The table lists the elastic constant C13 and band gap of 12 crystals that contain sulfur, calculated with PBEsol in the unnamed code.

| crystal | structure | C13 (GPa) | band gap (eV) |
|---|---|---|---|
| SrMnSO6 | P312 | 64 | 0.854 |
| HfSiS4 | I4_1/amd | 63 | 1.571 |
| AgSbS2 | R3m | 57 | 0.368 |
| Ge2SnS3 | P-3m1 | 50 | 0.000 |
| Li2InBS4 | I-4 | 46 | 2.980 |
| NaCdAgSiS4 | I-4 | 44 | 1.442 |
| MgZnSeS | P3m1 | 41 | 1.918 |
| Hg3TeSeS | P3m1 | 35 | 0.000 |
| Ge3TeSeS | P3m1 | 30 | 0.374 |
| CsLuS2 | R-3m | 27 | 1.846 |
| WS3 | P6/mmm | 22 | 0.000 |
| In2TeS2 | I4_1md | 9 | 1.540 |

The highest elastic constant C13 in the table is found for SrMnSO6 (64 GPa), the lowest for In2TeS2 (9 GPa). When the crystals are ordered by band gap, the values of the elastic constant C13 show no clear trend. When the table is divided into the 3 crystals that contain tellurium and the rest, mean values of the elastic constant C13 of 25 GPa and 46 GPa are found. Although the band gap is almost equal for AgSbS2 and Ge3TeSeS, at 0.368 eV and 0.374 eV, the elastic constant C13 differs markedly: 57 GPa for AgSbS2 against 30 GPa for Ge3TeSeS.

Whether each of these crystals can actually be made is not established by such calculations, and some are known only on paper.